## Crystals of two elements: calculated transverse speed of sound and density of states near the Fermi level

Below are 17 crystals of two elements with their transverse speed of sound and density of states near the Fermi level, as calculated using the unnamed code with PBEsol.

| crystal | transverse speed of sound (km/s) | DOS within 0.2 eV of the Fermi level (states/eV per atom) |
|---|---|---|
| InPd5 (R32) | 2.130 | 0.86 |
| Zn2Si (antifluorite) | 2.130 | 0.22 |
| TaW7 (Im-3m) | 2.823 | 0.42 |
| Ti3Pd2 (I4/mmm) | 2.618 | 1.17 |
| PdSb (NiAs type) | 1.926 | 0.45 |
| V5Si (Cmmm) | 3.196 | 0.96 |
| WB3 (R-3m) | 4.997 | 0.10 |
| TiMo2 (I4/mmm) | 3.299 | 0.76 |
| V5Ir (Cmmm) | 3.090 | 0.77 |
| SmY (NiAs type) | 1.725 | 4.39 |
| Nb2Mo3 (C2/m) | 3.154 | 0.54 |
| AlW7 (Cmmm) | 2.763 | 0.46 |
| Cu7Pd (Fm-3m) | 2.572 | 0.30 |
| W2N (P-31m) | 2.831 | 0.54 |
| Ni2Ir7 (P-31m) | 3.073 | 1.24 |
| Al2Mo (P6/mmm) | 3.614 | 0.54 |
| Ta2Nb (CdI2 type) | 2.081 | 1.30 |

Transverse speed of sound and density of states near the Fermi level do not appear to be related in any clear way here. At the top of the density of states near the Fermi level range sits SmY with 4.39 states/eV per atom. At the bottom is WB3 with 0.10 states/eV per atom.